Films with (11-20) faces that contain silicon: calculated electron affinity, ionisation energy and minimum direct gap

Calculated values of electron affinity, ionisation energy and minimum direct gap are given below for 9 films with (11-20) faces that contain silicon. All were obtained with HSE06 in VASP. The crystal structures had been relaxed beforehand with PBEsol.

\begin{tabular}{lrrrrr}
\hline
crystal & crystal structure & film & electron affinity (eV) & ionisation energy (eV) & minimum direct gap (eV) \\
\hline
Cd2Si2SbP3(11-20) & – & 8 Å, Sb at the surface & 4.214 & 5.17 & 1.1 \\
ZrSiC2(11-20) & R3m & 8.2 Å & 2.617 & 4.04 & 1.5 \\
TiSiC2(11-20) & P3m1 & 8.1 Å & 2.904 & 4.73 & 1.9 \\
Si2GeSn(11-20) & R3m & 6.1 Å, H-capped & 2.994 & 5.13 & 2.1 \\
Si5Sn(11-20) & P3m1 & 6.0 Å, H-capped & 3.120 & 5.26 & 2.1 \\
SiGeSn2(11-20) & R3m & 4.3 Å, H-capped & 2.903 & 5.32 & 2.6 \\
SiGe3(11-20) & P3m1 & 5.9 Å, H-capped & 2.745 & 5.46 & 3.1 \\
Si(11-20) & P6\_3/mmc & 5.7 Å, H-capped & 2.740 & 5.69 & 3.1 \\
Si3Ge(11-20) & P3m1 & 5.8 Å, H-capped & 2.697 & 5.60 & 3.2 \\
\hline
\end{tabular}

A higher ionisation energy mostly goes with a larger minimum direct gap. An exception is seen for Cd2Si2SbP3(11-20) and TiSiC2(11-20): Cd2Si2SbP3(11-20) has the higher ionisation energy of the two (5.17 eV against 4.73 eV), yet its minimum direct gap is smaller (1.1 eV against 1.9 eV). Of the crystals listed, Si3Ge(11-20) has the largest minimum direct gap, at 3.2 eV, and Cd2Si2SbP3(11-20) the smallest, at 1.1 eV.